For 15 crystals with the antifluorite structure, we calculated the lattice parameter a and density with PBE, using VASP. The results are collected in the table. The mean atomic mass in the table is not a result of the calculations. It follows directly from the chemical formula.

| crystal | a (Å) | mean atomic mass (u) | density (g/cm³) |
|---|---|---|---|
| Au2W | 6.246 | 193 | 15.7 |
| Ta2Tl | 6.493 | 189 | 13.7 |
| Hg2Se | 6.988 | 160 | 9.3 |
| Mo2Te | 6.242 | 106 | 8.7 |
| Zr2Ta | 6.604 | 121 | 8.4 |
| Sr2Os | 7.257 | 122 | 6.4 |
| Zr2B | 5.930 | 64 | 6.2 |
| Cu2Cl | 5.934 | 54 | 5.2 |
| Ba2S | 7.614 | 102 | 4.6 |
| Ti2Si | 5.957 | 41 | 3.9 |
| Mg2Sn | 6.809 | 56 | 3.5 |
| Ca2Se | 7.057 | 53 | 3.0 |
| Na2S | 6.574 | 26 | 1.8 |
| Cs2Ba | 11.380 | 134 | 1.8 |
| Li2F | 5.358 | 11 | 1.4 |

The density ranges from 1.4 g/cm³ for Li2F to 15.7 g/cm³ for Au2W. If you compare the density and the mean atomic mass column, you will see that a higher density mostly goes with a higher mean atomic mass. Cu2Cl and Cs2Ba go against this tendency. The density is 5.2 g/cm³ for Cu2Cl and 1.8 g/cm³ for Cs2Ba, so it is higher for Cu2Cl, but the mean atomic mass of Cu2Cl is lower: 54 u compared with 134 u. Although the atoms of Cs2Ba are heavier than those of Cu2Cl, they occupy more space (124.5 Å³ per atom against 17.4 Å³). Since density is mean atomic mass over volume per atom, this explains why Cs2Ba has the lower density.